We calculated the shear moduli for 12 crystals of two elements, using r2SCAN+rVV10 in VASP, and collected the results in the table that follows. Unlike the other columns, the mean atomic mass follows from the formula alone.

```
crystal    structure  mean atomic mass (u)  shear modulus (GPa)
HfRh3     Cu3Au type                   122               131.79
PbS        NiAs type                   120                27.63
PbO           P4/nmm                   112                20.79
HgO           P3_221                   108                17.27
SnS        NiAs type                    75                22.74
YN       zinc blende                    51                32.98
CoCl2      CdI2 type                    43                14.59
BAs      zinc blende                    43               137.14
ScN        rock salt                    29               171.56
Si5C3          P-43m                    22               133.16
CO2             Pa-3                    15                 6.23
SiH            P-3m1                    15                20.81
```

Knowing the shear modulus of a crystal here doesn't tell you much about its mean atomic mass, since the two aren't related in any obvious way. The shear modulus of HfRh3 is 131.79 GPa and that of Si5C3 is 133.16 GPa, about the same. Their mean atomic masses, though, come out quite different: 122 u and 22 u. Of all the crystals here, the shear modulus is highest for ScN (171.56 GPa) and lowest for CO2 (6.23 GPa).